### Table of transverse speed of sound and Young's modulus for crystals of space group Fmmm

Table below has 8 crystals of space group Fmmm. Columns: transverse speed of sound and Young's modulus. All values calculated with PET-OMAD-S in UPET 0.3.1.

| crystal | transverse speed of sound (km/s) | Young's modulus (GPa) |
|---|---|---|
| Y2Sc4AlGaN8 | 4.893 | 304 |
| TaW2 | 2.200 | 242 |
| ZrMoSi | 3.559 | 237 |
| Ta2Mo | 1.719 | 124 |
| Nb2Mo | 2.177 | 122 |
| ZrTa2 | 1.290 | 63 |
| CsK3Pd2Cl8 | 1.597 | 19 |
| Cs3KPd2Cl8 | 1.476 | 18 |

Where the Young's modulus is higher, the transverse speed of sound is mostly higher as well. TaW2 is an exception with respect to ZrMoSi. Its Young's modulus is higher (242 GPa against 237 GPa), but its transverse speed of sound is lower (2.200 km/s against 3.559 km/s). For Young's modulus, Y2Sc4AlGaN8 is at the top with 304 GPa and Cs3KPd2Cl8 at the bottom with 18 GPa.